Here we turn to 10 crystals of three elements. Their density and volume per atom, as listed in the table, come from calculations with PW91 performed in SIESTA. Strictly speaking, the mean atomic mass is not an outcome of the calculations but a consequence of the composition given by the formula.

```
crystal                    density (g/cm³)  mean atomic mass (u)  volume per atom (Å³)
Ti3TaSi4 (Fmmm)                      5.990                    55                  15.1
Li3LaAg4 (Im-3m)                     5.998                    74                  20.5
Ni2AuSn (Amm2)                      11.579                   108                  15.5
NbSnS4 (Cmmm)                        4.082                    57                  23.0
HfMoN2 (P-6)                        10.678                    76                  11.8
CsCdF3 (cubic perovskite)            5.371                    60                  18.7
PbTiO3 (cubic perovskite)            8.076                    61                  12.5
ZnCd3Te4 (P-43m)                     5.590                   114                  33.9
SrZn2As2 (P-3m1)                     5.307                    74                  23.0
CsHgF3 (cubic perovskite)            6.467                    78                  20.1
```

Where the density is higher, the volume per atom is usually smaller. A comparison of Li3LaAg4 with CsCdF3 runs the other way. With 5.998 g/cm³ against 5.371 g/cm³, the density of Li3LaAg4 is higher, while its volume per atom, 20.5 Å³ against 18.7 Å³, is larger. Although each atom of Li3LaAg4 takes up more room than an atom of CsCdF3, Li3LaAg4 has the higher density. Its atoms are heavier on average, 74 u against 60 u. Density being mean atomic mass divided by volume per atom, this difference in mass decides the matter. The largest volume per atom in the table, 33.9 Å³, belongs to ZnCd3Te4, whereas HfMoN2 has the smallest, 11.8 Å³.